Point defects in crystals that contain oxygen: gap between filled and empty levels and substitution energy

This table gives calculated values of the gap between filled and empty levels and substitution energy for 11 point defects in crystals that contain oxygen, with every calculation done in VASP at the SG4 level.

```
crystal,crystal structure,defect,gap between filled and empty levels (eV),substitution energy (eV)
Ca3SnO,Pm-3m,"Ge-doped, cell of 40 atoms",0.0,0.44
BaTiO3,Amm2,"Lu-doped, cell of 40 atoms",0.0,0.34
PbTiO3,P4mm,"Si-doped, cell of 40 atoms",0.4,0.43
SrSnO3,Imma,"Ge-doped, cell of 30 atoms",1.7,0.22
Y2CN2O2,P6_3/mmc,"Si-doped, cell of 42 atoms",2.0,1.94
ZrO2,P2_1/c,"Ce-doped, cell of 24 atoms",2.1,0.77
SrSiO3,cubic perovskite,"Sn-doped, cell of 40 atoms",2.5,3.32
LiNbO3,R3c,"H-doped, cell of 70 atoms",3.3,2.19
ZrGeO4,I4_1/a,"Si-doped, cell of 24 atoms",4.0,-2.94
Sc2Si2O7,C2/m,"Lu-doped, cell of 33 atoms",4.5,-0.13
ZrSiO4,I4_1/amd,"Ge-doped, cell of 36 atoms",4.7,3.67
```

The two ends of the range of substitution energy are Ge-doped ZrSiO4, with the highest substitution energy of 3.67 eV, and Si-doped ZrGeO4, with the lowest substitution energy of -2.94 eV. For these crystals, the gap between filled and empty levels and the substitution energy vary without any clear connection to each other. A mean substitution energy of 2.29 eV is found for the 3 crystals that contain silicon, against 0.42 eV for all the others. The defect energies refer to neutral defects, where atoms are exchanged with the pure elements.